### Summary of volume per atom and Young's modulus for crystals of three elements

The table below lists the volume per atom and Young's modulus of 9 crystals of three elements. All values were calculated with RPBE in VASP 6.6.1.

```
crystal   structure  volume per atom (Å³)  Young's modulus (GPa)
Zn2TeSe        P3m1                 27.69                     57
Ga3AlAs4      P-43m                 24.37                     96
Al3As2P       I-4m2                 23.07                    105
Al4AsP3       P-43m                 21.90                    113
Ga3BAs4       P-43m                 21.56                    116
WPN            P3m1                 12.63                    353
TiSnO4         Cmmm                 11.93                    237
Nb4C3N        Pm-3m                 11.49                    446
Ti4C3N        Pm-3m                 10.21                    446
```

Taking the 3 crystals that contain nitrogen as one group, their mean Young's modulus is 415 GPa. The remaining crystals have a mean of 121 GPa. In most cases, a higher Young's modulus goes together with a smaller volume per atom. One exception: WPN has a higher Young's modulus than TiSnO4 (353 GPa against 237 GPa), while the volume per atom of WPN is larger (12.63 Å³ against 11.93 Å³).